# Point defects in crystals that contain sulfur and their calculated defect formation energy and maximum gap near the Fermi level

Using VASP with PBE+D3(BJ), the defect formation energy and maximum gap near the Fermi level were calculated for 20 point defects in crystals that contain sulfur, and the results are collected below.

| crystal | crystal structure | defect | defect formation energy (eV) | max. gap near the Fermi level (eV) |
|---|---|---|---|---|
| Ga8Te3Se3S2 | P3m1 | Se vacancy (site 2 of 3), cell of 47 atoms | 3.06 | 0.2 |
| W4Se7S | P3m1 | H interstitial, cell of 37 atoms | 1.16 | 0.2 |
| Hf2TiS6 | C2/m | Cu interstitial, cell of 28 atoms | −0.14 | 0.3 |
| HfTiSn2S8 | P3m1 | S vacancy (site 4 of 8), cell of 35 atoms | 1.73 | 0.3 |
| Sn2SeS3 | P3m1 | S vacancy (site 5 of 6), cell of 35 atoms | 1.46 | 0.4 |
| Mo2TeSeS2 | P3m1 | Se-on-Te antisite, cell of 24 atoms | −0.87 | 0.4 |
| In4Se3S | P3m1 | Se interstitial, cell of 33 atoms | 1.89 | 0.4 |
| SnSeS | P3m1 | O interstitial, cell of 25 atoms | −0.72 | 0.4 |
| In8Se5S3 | Pm | S vacancy (site 3 of 3), cell of 31 atoms | 2.51 | 0.5 |
| HfS2 | CdI2 type | Hf interstitial, cell of 28 atoms | 3.67 | 0.5 |
| W2SeS3 | P3m1 | Cu interstitial, +1% biaxial strain in the (0001) plane, cell of 25 atoms | 2.03 | 0.5 |
| HfSn3SeS7 | P3m1 | S vacancy (site 1 of 7), cell of 35 atoms | 3.98 | 0.5 |
| W2Se3S | P3m1 | O interstitial, cell of 25 atoms | 0.12 | 0.7 |
| MoSeS | P-6m2 | Se-on-S antisite, cell of 24 atoms | 0.45 | 0.7 |
| WMoS4 | R3m | Li interstitial, cell of 25 atoms | −0.60 | 0.8 |
| W3MoS8 | Pmm2 | Mo-on-W antisite (site 1 of 3), cell of 24 atoms | −0.17 | 0.8 |
| Ga2In2SeS3 | P3m1 | S interstitial, cell of 33 atoms | 1.36 | 0.8 |
| Al6Se5S | Cm | Se vacancy (site 1 of 5), cell of 35 atoms | 3.12 | 0.9 |
| HfSeS | P3m1 | S vacancy, +1.5% biaxial strain in the (0001) plane, cell of 26 atoms | 4.11 | 1.0 |
| GaInS2 | R3m | Ga vacancy, cell of 27 atoms | 2.42 | 1.1 |

The defect formation energy and the maximum gap near the Fermi level of these crystals do not appear to be related in any systematic way. Among the crystals listed, the S vacancy in HfSeS has the highest defect formation energy (4.11 eV) and the Se-on-Te antisite in Mo2TeSeS2 the lowest (−0.87 eV).

The defect energies refer to neutral defects and to atoms exchanged with the pure elements.